The formation energy, volume per atom and density of crystals of space group P-31m

For 9 crystals of space group P-31m, we calculated the formation energy, volume per atom and density with r2SCAN, using VASP 6.6.1. The results are collected in the table below.

```
crystal      formation energy (eV/atom)  volume per atom (Å³)  density (g/cm³)
W2C                             −0.0147                12.522             16.8
SrBi2S6                         −0.3892                28.176              4.6
SrAs2S6                         −0.3938                23.598              3.4
Zr10AlIn6Sn                     −0.4223                22.201              7.3
SrBi2Se6                        −0.4796                31.772              5.7
Zr10AlGaSb6                     −0.8376                21.188              7.6
Ta6CN2                          −0.9325                13.488             15.4
CaZnTe2                         −0.9571                28.565              5.2
SrBi2O6                         −1.5217                16.114              6.9
```

Broadly, where the volume per atom is larger, the density is lower. One exception is given by SrBi2Se6 and SrAs2S6: the volume per atom is larger for SrBi2Se6 (31.772 Å³) than for SrAs2S6 (23.598 Å³), while the density is higher for SrBi2Se6 (5.7 g/cm³) than for SrAs2S6 (3.4 g/cm³). Since density is the mean atomic mass divided by the volume per atom, the heavier atoms of SrBi2Se6 (108.82 u, against 47.76 u for SrAs2S6) explain why it is denser despite its larger volume per atom. SrBi2Se6 has the largest volume per atom in the table, at 31.772 Å³, and W2C has the smallest volume per atom, at 12.522 Å³.